# Table of crystals that contain chlorine with band gap and effective electron mass

Below are 6 crystals that contain chlorine. Their band gap and effective electron mass were calculated with r2SCAN. The program was VASP. The crystal structures were relaxed beforehand with r2SCAN+D3(BJ). The mean atomic mass comes from the formula alone. No calculation was needed for it.

| crystal | band gap (eV) | mean atomic mass (u) | electron mass (mₑ) |
|---|---|---|---|
| HgCl (I4/mmm) | 2.67 | 118.0 | 0.595 |
| BiSCl (Pnma) | 2.16 | 92.2 | 0.666 |
| Mg3I5Cl (P31m) | 4.29 | 82.5 | 0.564 |
| ZrNCl (R-3m) | 2.06 | 46.9 | 0.807 |
| Mg3ICl5 (P31m) | 5.52 | 41.9 | 0.371 |
| MgCl2 (CdI2 type) | 6.41 | 31.7 | 0.379 |

The largest band gap in the table belongs to MgCl2, at 6.41 eV. The smallest belongs to ZrNCl, at 2.06 eV. Crystals with a larger effective electron mass mostly have a smaller band gap.

Compare MgCl2 with Mg3ICl5. MgCl2 has an effective electron mass of 0.379 mₑ, Mg3ICl5 one of 0.371 mₑ. Still, MgCl2 has a larger band gap, with 6.41 eV against 5.52 eV. Split the table into two groups. The 3 crystals that contain magnesium have a mean band gap of 5.41 eV. The rest have a mean of 2.30 eV.